## Debye temperature, elastic constant C33 and mean nearest-neighbour distance of crystals that contain oxygen

We calculate the Debye temperature, elastic constant C33 and mean nearest-neighbour distance of 6 crystals that contain oxygen with MACE-MPA-0, using MACE 0.3.16, and collect the results below. We take the mean atomic mass from the formula. It is not a calculation result.

```
crystal               elastic Debye temperature (K)  C33 (GPa)  mean atomic mass (u)  mean nearest-neighbour distance (Å)
YPbPO (P4/mmm)                               286.97     169.82                 85.77                               2.6552
Zr2Hf2NbO10 (R-3m)                           521.12     308.52                 52.82                               2.1829
CdCu7O8 (P3m1)                               232.17     157.29                 42.83                               1.9752
Li2TaNbO6 (R3)                               509.97     213.30                 38.37                               1.9462
La2Si3N4O3 (P-42_1m)                         571.89     236.24                 38.84                               1.8232
Hf2SiGeO8 (I-4)                              535.55     312.10                 48.81                               1.8005
```

At 312.10 GPa, the elastic constant C33 of Hf2SiGeO8 is the highest in the set. CdCu7O8 has the lowest, 157.29 GPa. In general, where the elastic constant C33 is higher, the Debye temperature is higher too. Zr2Hf2NbO10 and La2Si3N4O3 go the other way. Zr2Hf2NbO10 has the higher elastic constant C33, 308.52 GPa against 236.24 GPa, and still its Debye temperature is lower, 521.12 K against 571.89 K.

Calculations like these leave open whether every listed crystal can be made, and some exist only on paper.